Calculated formation energy, mean nearest-neighbour distance and density for crystals that contain nitrogen

For 10 crystals that contain nitrogen the table gives formation energy, mean nearest-neighbour distance and density. The numbers were calculated with PET-OMAD-S, run in UPET. Unlike the other columns, the mean atomic mass is fixed by the formula rather than calculated.

| crystal | structure | formation energy (eV/atom) | mean nearest-neighbour distance (Å) | density (g/cm³) | mean atomic mass (u) |
|---|---|---|---|---|---|
| TiW3N4 | P-6m2 | −0.76 | 2.1345 | 13.76 | 81.93 |
| Ta2VCN2 | Pm | −0.86 | 2.0582 | 11.72 | 75.48 |
| CaScTlN2 | R3m | −0.91 | 2.2574 | 6.76 | 63.49 |
| Ga3AsN2 | Cmc2_1 | −0.35 | 2.0467 | 6.02 | 52.02 |
| YSc2In2N5 | Cmcm | −1.08 | 2.2628 | 6.41 | 47.85 |
| YScN2 | C2/m | −1.93 | 2.2800 | 5.27 | 40.47 |
| YScAl2N4 | Pmmm | −1.35 | 2.1747 | 4.65 | 30.48 |
| Ti3C2N | Immm | −1.32 | 2.1245 | 5.20 | 30.27 |
| Al6GaSbN8 | Pm | −1.00 | 1.9100 | 4.25 | 29.09 |
| NaH2N | Fddd | −0.41 | 1.3824 | 1.42 | 9.75 |

Crystals with a higher formation energy tend to have a smaller mean nearest-neighbour distance, though not in every case. The trend fails for TiW3N4 and Al6GaSbN8. TiW3N4 leads in formation energy, −0.76 eV/atom to −1.00 eV/atom, and yet its mean nearest-neighbour distance of 2.1345 Å is larger than the 1.9100 Å of Al6GaSbN8. YScN2 has the largest mean nearest-neighbour distance in the table, 2.2800 Å, while NaH2N has the smallest, 1.3824 Å.